# Density and mean nearest-neighbour distance of crystals that contain zinc

Below you'll find the density and mean nearest-neighbour distance of 9 crystals that contain zinc. Everything was calculated in UPET at the PET-OMAD-S+D3(BJ) level. Just to be clear, the mean atomic mass comes from the formula, not from the calculations.

```
crystal                density (g/cm³)  mean nearest-neighbour distance (Å)  mean atomic mass (u)
Zn3CdHg2Te3Se3 (P31m)             6.77                               2.5547                 110.8
Zn4PbSe5 (R3m)                    5.98                               2.4573                  86.4
ZnCd2S3 (Imm2)                    4.84                               2.3675                  64.4
Zn2In2S5 (R3m)                    4.59                               2.3597                  57.9
Zn3Se2S (Imm2)                    5.19                               2.3367                  64.4
Mg3Zn5S8 (Pm)                     3.43                               2.3205                  41.0
MgZnSi2S6 (P1)                    2.79                               2.1408                  33.8
Ba2ZnMoO6 (Fm-3m)                 6.86                               2.1181                  53.2
Mg3ZnO4 (P4/mmm)                  4.54                               2.0878                  25.3
```

In most cases, a crystal with a larger mean nearest-neighbour distance also has a higher mean atomic mass. It doesn't hold for Zn2In2S5 compared with Zn3Se2S. Its mean nearest-neighbour distance is larger (2.3597 Å against 2.3367 Å), yet its mean atomic mass, at 57.9 u, is lower than that of Zn3Se2S, at 64.4 u. Of all the crystals listed, Zn3CdHg2Te3Se3 comes out with the largest mean nearest-neighbour distance, 2.5547 Å, while Mg3ZnO4 has the smallest, 2.0878 Å.